### Survey of heat capacity at 300 K, bulk modulus, lattice parameter c and Grüneisen parameter across crystals with the hcp structure

Calculations with PET-OMAD-S in UPET 0.3.1 provided the heat capacity at 300 K, bulk modulus, lattice parameter c and Grüneisen parameter of 12 crystals with the hcp structure, which are presented in the following table.

```
crystal  isobaric heat capacity at 300 K (J/(K·mol of atoms))  bulk modulus (GPa)  c (Å)  Grüneisen parameter at 300 K
Pb                                                       27.2                  40   5.74                          3.01
Na                                                       25.7                   8   6.06                          1.08
Sr                                                       25.2                  12   6.85                          1.04
Ba                                                       25.1                   7   7.11                          0.62
Lu                                                       24.8                  48   5.45                          0.94
Ag                                                       24.8                 115   4.72                          1.77
Y                                                        24.5                  36   5.58                          0.55
Ir                                                       24.5                 361   4.42                          3.11
Zr                                                       24.3                  88   5.11                          0.98
Tc                                                       24.1                 276   4.36                          2.45
Ru                                                       23.2                 326   4.24                          1.97
Be                                                       15.9                 119   3.55                          1.37
```

- The highest bulk modulus in the table belongs to Ir, with 361 GPa. At the other end of the range lies Ba, with 7 GPa.
- On the whole, a higher bulk modulus is accompanied by a smaller lattice parameter c.
- An exception is Ir. Its bulk modulus (361 GPa) is higher than that of Be (119 GPa), yet its lattice parameter c, 4.42 Å, is larger than the 3.55 Å of Be.